# Table of mean nearest-neighbour distance and Debye temperature for crystals that contain bismuth

Here we look at 13 crystals that contain bismuth. The table shows their mean nearest-neighbour distance and Debye temperature. We calculated these values with PBE+D3(BJ), using CP2K. Note the mean atomic mass in the table. It depends only on the formula and is not a calculation result.

```json
[
  {"crystal": "KBiO3", "structure": "cubic perovskite", "mean nearest-neighbour distance (Å)": 2.3234, "elastic Debye temperature (K)": 427.5, "mean atomic mass (u)": 59.2},
  {"crystal": "KBiO2", "structure": "R-3m", "mean nearest-neighbour distance (Å)": 2.5377, "elastic Debye temperature (K)": 314.1, "mean atomic mass (u)": 70.0},
  {"crystal": "RbBiO2", "structure": "R-3m", "mean nearest-neighbour distance (Å)": 2.5773, "elastic Debye temperature (K)": 287.1, "mean atomic mass (u)": 81.6},
  {"crystal": "Sr3BiN", "structure": "Pm-3m", "mean nearest-neighbour distance (Å)": 2.8284, "elastic Debye temperature (K)": 281.4, "mean atomic mass (u)": 97.2},
  {"crystal": "CsBiO2", "structure": "R-3m", "mean nearest-neighbour distance (Å)": 2.6263, "elastic Debye temperature (K)": 264.7, "mean atomic mass (u)": 93.5},
  {"crystal": "Al4BiSb3", "structure": "Pmm2", "mean nearest-neighbour distance (Å)": 2.6770, "elastic Debye temperature (K)": 263.9, "mean atomic mass (u)": 85.3},
  {"crystal": "Bi2TeO2", "structure": "I4/mmm", "mean nearest-neighbour distance (Å)": 2.5765, "elastic Debye temperature (K)": 248.8, "mean atomic mass (u)": 115.5},
  {"crystal": "Bi2SeO2", "structure": "I4/mmm", "mean nearest-neighbour distance (Å)": 2.5378, "elastic Debye temperature (K)": 242.8, "mean atomic mass (u)": 105.8},
  {"crystal": "Sr3BiP", "structure": "Pm-3m", "mean nearest-neighbour distance (Å)": 3.1012, "elastic Debye temperature (K)": 227.2, "mean atomic mass (u)": 100.6},
  {"crystal": "Sr3BiAs", "structure": "Pm-3m", "mean nearest-neighbour distance (Å)": 3.1577, "elastic Debye temperature (K)": 206.5, "mean atomic mass (u)": 109.4},
  {"crystal": "AlInBi2", "structure": "P3m1", "mean nearest-neighbour distance (Å)": 2.7995, "elastic Debye temperature (K)": 165.3, "mean atomic mass (u)": 139.9},
  {"crystal": "Ga2In2Bi3As", "structure": "R3m", "mean nearest-neighbour distance (Å)": 2.7287, "elastic Debye temperature (K)": 158.0, "mean atomic mass (u)": 133.9},
  {"crystal": "InBi", "structure": "zinc blende", "mean nearest-neighbour distance (Å)": 2.9364, "elastic Debye temperature (K)": 139.8, "mean atomic mass (u)": 161.9}
]
```

The Debye temperature is highest for KBiO3. Its value is 427.5 K. The Debye temperature is lowest for InBi. Its value is 139.8 K. A pattern appears when we sort by Debye temperature. As the Debye temperature becomes higher, the mean atomic mass mostly becomes lower. Some crystals may break the pattern. Be careful with this trend. For Sr3BiN, the Debye temperature is 281.4 K and the mean atomic mass is 97.2 u. For Al4BiSb3, the Debye temperature is 263.9 K and the mean atomic mass is 85.3 u. Here the higher Debye temperature comes with a mean atomic mass that is higher. Likewise, Bi2TeO2 and Sr3BiP do not fit the tendency. The Debye temperature of Bi2TeO2, 248.8 K, is higher than the 227.2 K of Sr3BiP. Even so, Bi2TeO2 has the higher mean atomic mass. Its value is 115.5 u, while Sr3BiP has 100.6 u. Now split the table into two groups. 3 crystals contain indium. Their mean Debye temperature is 154.4 K. The remaining crystals have a mean Debye temperature of 276.4 K. Consider KBiO2 314.1 K, RbBiO2 287.1 K, CsBiO2 264.7 K. From one crystal to the next, one element is replaced by the next heavier one in its group. Each time, the Debye temperature decreases.